## Computed distance to the site's neighbours and change in volume per atom for point defects in crystals that contain molybdenum

Using the unnamed code at the rVV10 level, the distance to the site's neighbours and change in volume per atom were worked out for 13 point defects in crystals that contain molybdenum, as the table shows.

| crystal | crystal structure | defect | mean distance to neighbours (Å) | change in volume (%) |
|---|---|---|---|---|
| MoO3 | P2_1/m | 8.33% F | 2.083 | -0.179 |
| WMo3O12 | Pm | 8.33% P | 2.277 | 10.015 |
| TiMo3S8 | P-6m2 | W-doped, cell of 48 atoms | 2.440 | 0.039 |
| Mo4Te5Se3 | Cm | 20% As | 2.547 | -4.392 |
| W3MoTe8 | P-6m2 | 4.17% As | 2.565 | -1.180 |
| WMoTe4 | P-6m2 | As-doped, cell of 24 atoms | 2.566 | -1.787 |
| Mo4Te5S3 | Cm | Cl-doped, cell of 24 atoms | 2.566 | 0.505 |
| WMo3Te4S4 | P3m1 | Cl-doped, cell of 48 atoms | 2.586 | 0.505 |
| CrMoS4 | P-6m2 | 25% As | 2.590 | 3.848 |
| WMo3S8 | Imm2 | Bi-doped, cell of 24 atoms | 2.658 | 5.332 |
| Mo4Te4Se3S | P3m1 | Br-doped, cell of 36 atoms | 2.660 | -0.691 |
| WMoTe3S | P3m1 | Hf-doped, cell of 24 atoms | 2.712 | 2.353 |
| ReMo3Te8 | Pmm2 | 12.5% Sb | 2.786 | -1.944 |

At one end of the range was WMo3O12 with 8.33% P, with a change in volume per atom of 10.015 %. At the other was Mo4Te5Se3 with 20% As, with -4.392 %. The distances to the site's neighbours did not follow the changes in volume per atom in any evident way. For the 8 crystals that contain tellurium, the average change in volume per atom was -0.829 %. The remaining crystals averaged 3.811 %.